Defect formation energy, maximum shift of a host atom and outward shift of the neighbours of point defects in crystals that contain platinum

The table summarizes the defect formation energy, maximum shift of a host atom and outward shift of the neighbours computed for 13 point defects in crystals that contain platinum, using the PET-OMAD-S method as implemented in UPET.

```
crystal     crystal structure                                                                  defect  defect formation energy (eV)  max. shift of a host atom (Å)  mean outward shift of neighbours (Å)
Pt2Si3               P6_3/mmc                                            Pt vacancy, cell of 29 atoms                          2.50                            0.6                                −0.127
Al3Pt2                  P-3m1                              Al vacancy (6-fold site), cell of 29 atoms                          2.26                            0.1                                 0.000
TiPtSi2                    Pm             Si-on-Pt antisite (next to 6 Si and 4 Ti), cell of 32 atoms                          1.61                            0.3                                −0.002
Pt2TeSe3                    –               Te-on-Pt antisite (next to 6 Se), sheet, cell of 24 atoms                          1.42                            0.3                                 0.251
Na4PtRuSb4               C2/m                                            Sb vacancy, cell of 29 atoms                          1.38                            0.5                                 0.152
PdPt                   P4/mmm  Pd vacancy, −0.75% biaxial strain in the (001) plane, cell of 31 atoms                          1.29                            0.1                                −0.047
AlCuPt2                P4/mmm                                            Cu vacancy, cell of 31 atoms                          1.22                            0.0                                −0.027
AgPt3                    Cmmm   Ag vacancy, +0.5% biaxial strain in the (110) plane, cell of 31 atoms                          1.15                            0.1                                −0.070
Pt2MoSi3               Pmc2_1                                     Pt-on-Mo antisite, cell of 24 atoms                          0.96                            0.2                                 0.009
Pt3Se4S2                 C2/m                                      Pt-on-S antisite, cell of 27 atoms                          0.55                            0.3                                −0.043
NiPd2PtSi4                 Pm                       Pd-on-Pt antisite (site 1 of 2), cell of 32 atoms                          0.27                            0.0                                −0.006
AuPt3                    C2/c                                     Pt-on-Au antisite, cell of 32 atoms                          0.10                            0.0                                −0.013
PtRu3              Cu3Au type                                     Ru-on-Pt antisite, cell of 32 atoms                         −0.07                            0.0                                −0.019
```

The outward shift of the neighbours and the maximum shift of a host atom of the listed crystals do not appear to be correlated in any clear way. The upper end of the outward shift of the neighbours range is occupied by the Te-on-Pt antisite in Pt2TeSe3 (0.251 Å) and the lower end by the Pt vacancy in Pt2Si3 (−0.127 Å). Only neutral defects are included, and the pure elements are taken as the reservoir for exchanged atoms.